Calculated defect formation energy, outward shift of the neighbours, maximum shift of a host atom and density of states near the Fermi level for point defects in crystals that contain molybdenum

Listed here are 10 point defects in crystals that contain molybdenum and their defect formation energy, outward shift of the neighbours, maximum shift of a host atom and density of states near the Fermi level, each value calculated by the unnamed code with LDA.

| crystal | crystal structure | defect | defect formation energy (eV) | mean outward shift of neighbours (Å) | max. shift of a host atom (Å) | DOS within 0.4 eV of the Fermi level (states/eV per atom) |
|---|---|---|---|---|---|---|
| Nb2MoN3 | Cmcm | Nb vacancy, cell of 35 atoms | 1.21 | 0.09 | 0.11 | 0.26 |
| Ru3Mo | P6_3/mmc | Ru vacancy, cell of 23 atoms | 2.86 | -0.01 | 0.04 | 0.97 |
| VMoN2 | P6_3/mmc | Mo vacancy, cell of 31 atoms | 2.88 | 0.04 | 0.14 | 0.49 |
| MoN | P6_3mc | N vacancy (site 2 of 2), cell of 47 atoms | 2.53 | 0.01 | 0.04 | 0.42 |
| Nb2PtIrMo4 | Pm | Nb vacancy (site 1 of 2), cell of 31 atoms | 3.04 | -0.06 | 0.15 | 0.97 |
| W3Mo5N8 | Pm | Mo vacancy (site 4 of 5), cell of 31 atoms | 1.00 | 0.02 | 0.17 | 0.36 |
| WMoSi4 | Cmmm | Si-on-Mo antisite, cell of 48 atoms | 5.62 | 0.03 | 0.05 | 0.25 |
| ReMoS4 | – | S vacancy (next to 2 Mo and 1 Re), sheet, cell of 35 atoms | 1.51 | 0.10 | 0.29 | 0.33 |
| Zr2NbMoN4 | Pmm2 | Zr vacancy (site 2 of 2), cell of 31 atoms | 4.22 | 0.05 | 0.10 | 0.37 |
| WMoN2 | P3m1 | Mo-on-W antisite, cell of 36 atoms | -0.13 | 0.01 | 0.02 | 0.65 |

The outward shift of the neighbours of the S vacancy in ReMoS4, 0.10 Å, is the largest in the table. That of the Nb vacancy in Nb2PtIrMo4, -0.06 Å, is the smallest. Crystals with a higher density of states near the Fermi level mostly have a smaller outward shift of the neighbours, with some exceptions. The Mo vacancy in VMoN2 and the Mo vacancy in W3Mo5N8 go against this: the Mo vacancy in VMoN2 has the higher density of states near the Fermi level (0.49 states/eV per atom against 0.36 states/eV per atom) but the larger outward shift of the neighbours (0.04 Å against 0.02 Å). The same holds for the S vacancy in ReMoS4 and the Si-on-Mo antisite in WMoSi4, with 0.33 states/eV per atom and 0.25 states/eV per atom for density of states near the Fermi level, and 0.10 Å and 0.03 Å for outward shift of the neighbours. So the S vacancy in ReMoS4 combines the higher density of states near the Fermi level with the larger outward shift of the neighbours. Neutral defects only. Energies assume exchange of atoms with the pure elements.